# Calculated minimum optical phonon frequency and formation energy for crystals that contain bismuth

Recorded below are the minimum optical phonon frequency and formation energy of 8 crystals that contain bismuth. Every value was calculated with rVV10 using the unnamed code.

```
crystal,min. optical phonon at Γ (cm⁻¹),formation energy (eV/atom)
BiTeI (P6_3mc),19.3,-0.5284
Bi5PTe3Se3 (P3m1),17.5,-0.2311
Bi5AsTe3Se3 (P3m1),17.3,-0.2595
Ba2TaBiO6 (Pmm2),23.5,-2.6436
GeBi2Sb2S7 (P3m1),-45.5,-0.4173
Ca2NbBiO6 (Pmm2),-135.2,-2.5136
In4BiSb3 (I4mm),28.5,0.0264
BiTeBr (P6_3mc),20.2,-0.6186
```

Of the crystals in the table, In4BiSb3 has the highest minimum optical phonon frequency, at 28.5 cm⁻¹, and Ca2NbBiO6 the lowest, at -135.2 cm⁻¹. The minimum optical phonon frequency and the formation energy show no evident connection here. The 4 crystals that contain tellurium have a mean minimum optical phonon frequency of 18.6 cm⁻¹, the remainder one of -32.2 cm⁻¹.

Negative values in the list of phonon frequencies stand for imaginary frequencies. A structure showing one or more of these is not stable in the present form.